This page collects the calculated mean nearest-neighbour distance and density of states near the Fermi level of 17 films that contain titanium, obtained with PBE in VASP 6.6.1.

```
crystal        crystal structure                     film  mean nearest-neighbour distance (Å)  DOS within 0.2 eV of the Fermi level (states/eV per atom)
TiMo(001)                 P2_1/m                   20.2 Å                               2.6079                                                       1.26
HfTiGe2(010)                Amm2                    3.8 Å                               2.6664                                                       1.20
TiCu(001)                      –  12 Å, Ti at the surface                               2.5948                                                       1.16
Ti2Sb(001)                I4/mmm                    7.4 Å                               2.7732                                                       1.12
Ti2AlGa(110)              P4/mmm                    8.0 Å                               2.7696                                                       1.12
TiSiGe(001)                 C2/c                    6.5 Å                               2.5681                                                       0.98
TiNbAl6(010)                C2/m                    3.8 Å                               2.6652                                                       0.93
TiB(001)                    Pnma                    9.1 Å                               2.0249                                                       0.74
TiMoSi2(100)                   –   8 Å, Ti at the surface                               2.4462                                                       0.73
TiSb2(101)                I4/mcm                    8.8 Å                               2.8032                                                       0.70
TiWN(11-20)                 P3m1                    7.5 Å                               2.0388                                                       0.68
TiTaSi4(100)                Amm2                    5.3 Å                               2.4956                                                       0.66
TiNbO4(010)                 Cmmm                   13.7 Å                               1.9607                                                       0.59
TiSi2(001)                     –   7 Å, Si at the surface                               2.4663                                                       0.46
TiAlC2(10-10)               R-3m                    5.3 Å                               1.9185                                                       0.40
Hf2TiC3(110)                   –  10 Å, Ti at the surface                               2.1793                                                       0.32
TiC(001)               rock salt                   13.0 Å                               2.1263                                                       0.15
```

Of all entries, TiMo(001) has the highest density of states near the Fermi level (1.26 states/eV per atom) and TiC(001) the lowest density of states near the Fermi level (0.15 states/eV per atom). A larger mean nearest-neighbour distance tends to go with a higher density of states near the Fermi level.

TiSb2(101) goes against this: its mean nearest-neighbour distance is larger than that of TiCu(001) (2.8032 Å against 2.5948 Å), yet its density of states near the Fermi level is lower (0.70 states/eV per atom against 1.16 states/eV per atom). Crystals that contain carbon (3 in the table) average 0.29 states/eV per atom in density of states near the Fermi level, the rest 0.88 states/eV per atom.